revTPSS calculations in VASP supplied the density, minimum direct gap and mean nearest-neighbour distance of the 18 crystals that contain magnesium in the following table. Mean atomic masses were obtained from the formulae rather than computed.

```
crystal     structure  density (g/cm³)  minimum direct gap (eV)  mean nearest-neighbour distance (Å)  mean atomic mass (u)
MgF2         fluorite            3.435                    7.179                                 2.14                  20.8
MgS         rock salt            2.646                    3.998                                 2.61                  28.2
Mg3Zn2O5       I4/mmm            4.902                    3.045                                 2.11                  28.4
Mg4Se3S           R3m            2.968                    2.881                                 2.53                  45.8
MgSe      zinc blende            3.228                    2.873                                 2.58                  51.6
Sr2MgWO6        Fm-3m            6.367                    2.853                                 2.12                  47.9
Mg2SnO4        spinel            4.785                    1.967                                 2.02                  33.0
KMgP           P4/nmm            2.071                    1.931                                 2.90                  31.5
Mg3CdO4            Pm            3.958                    1.696                                 2.00                  31.2
MgCdTe2          P3m1            4.697                    1.527                                 2.82                  98.0
Mg3Sb2          P-3m1            4.023                    1.298                                 2.89                  63.3
NaMgAs         P4/nmm            2.928                    1.225                                 2.79                  40.7
Mg3As2          P-3m1            3.479                    1.149                                 2.67                  44.6
Mg2PBr          P-6m2            2.680                    0.983                                 2.66                  39.9
CsMgBi         P4/nmm            5.213                    0.735                                 3.31                 122.1
RbMgBi         P4/nmm            4.852                    0.526                                 3.27                 106.3
NaMgBi         P4/nmm            4.892                    0.279                                 3.09                  85.4
MgHg3Te4        P-43m            6.705                    0.153                                 2.83                 142.1
```

On the whole, the minimum direct gap is smaller where the mean atomic mass is higher. Mg4Se3S and Mg3CdO4 do not fit the pattern. With 45.8 u, Mg4Se3S has a higher mean atomic mass than Mg3CdO4 with 31.2 u, yet the minimum direct gap of Mg4Se3S (2.881 eV) is larger than that of Mg3CdO4 (1.696 eV).